# Calculated values of work function, density of states near the Fermi level and surface energy for films that contain silicon

Listed below are 6 films that contain silicon. For each, the work function, density of states near the Fermi level and surface energy were obtained by calculation with PBE in VASP.

```
crystal          crystal structure    film  work function (eV)  DOS within 0.2 eV of the Fermi level (states/eV per atom)  surface energy (J/m²)
TaMnSi4(100)                  C2/m   3.9 Å               4.435                                                        0.7                   1.76
TiTaSi4(010)                  Amm2   5.3 Å               4.612                                                        0.7                   1.90
NbWSi4(010)                   Cmmm  12.1 Å               4.309                                                        0.4                   2.12
Co2NiSi6(10-10)              P-3m1   6.6 Å               4.835                                                        0.5                   1.81
NbSi2(100)                  I4/mmm   8.2 Å               4.457                                                        0.5                   2.24
TiNiSiGe(100)               Pmn2_1   5.8 Å               4.441                                                        0.8                   1.18
```

Of all crystals listed, TiNiSiGe(100) has the highest density of states near the Fermi level (0.8 states/eV per atom) and NbWSi4(010) the lowest (0.4 states/eV per atom). The surface energy and the density of states near the Fermi level tend to move in opposite directions across the table. An exception is TiTaSi4(010) compared with Co2NiSi6(10-10). Although TiTaSi4(010) has the higher surface energy, 1.90 J/m² against 1.81 J/m², its density of states near the Fermi level of 0.7 states/eV per atom is higher than the 0.5 states/eV per atom of Co2NiSi6(10-10).